A table of crystals that contain hafnium and their minimum direct gap and mean nearest-neighbour distance

For a first look at crystals that contain hafnium, the table shows the minimum direct gap and mean nearest-neighbour distance of 11 of them, as calculated with PBEsol in Quantum ESPRESSO. You do not need a calculation for the mean atomic mass: it comes straight from the formula.

| crystal | mean atomic mass (u) | minimum direct gap (eV) | mean nearest-neighbour distance (Å) |
|---|---|---|---|
| Hf2AgN3 (R-3m) | 84.48 | 1.9 | 2.1202 |
| Hf3SnPb2O9 (P4/mmm) | 80.84 | 2.1 | 2.2229 |
| ZrHfPb2O6 (I4/m) | 78.01 | 2.2 | 2.1837 |
| Hf2TlSbO6 (Amm2) | 77.91 | 2.6 | 2.0982 |
| HfTiPb2O6 (Pmm2) | 73.68 | 2.4 | 2.0390 |
| SrHfO3 (Cmcm) | 62.82 | 4.1 | 2.1740 |
| SrHfTiPbO6 (F-43m) | 61.72 | 2.6 | 2.1364 |
| ZrHf2GeO8 (Cmmm) | 54.07 | 2.4 | 1.9846 |
| Zr2HfTiO8 (Amm2) | 44.73 | 2.9 | 2.0033 |
| Sc2HfO5 (Cmc2_1) | 43.55 | 4.7 | 2.0275 |
| HfTi3O8 (P2) | 37.51 | 2.8 | 1.8911 |

The mean atomic mass and the minimum direct gap tend to move in opposite directions: where the mean atomic mass is higher, the minimum direct gap is mostly smaller. Here is one case that does not fit: the mean atomic mass is 77.91 u for Hf2TlSbO6 and 54.07 u for ZrHf2GeO8, while the minimum direct gap is 2.6 eV for Hf2TlSbO6 and 2.4 eV for ZrHf2GeO8, so Hf2TlSbO6 has the larger minimum direct gap of the two. SrHfO3 and SrHfTiPbO6 are close in mean atomic mass, 62.82 u against 61.72 u, yet they differ clearly in minimum direct gap, 4.1 eV against 2.6 eV. These results don't tell us which crystals can be made in practice. Some of the crystals here exist only on paper.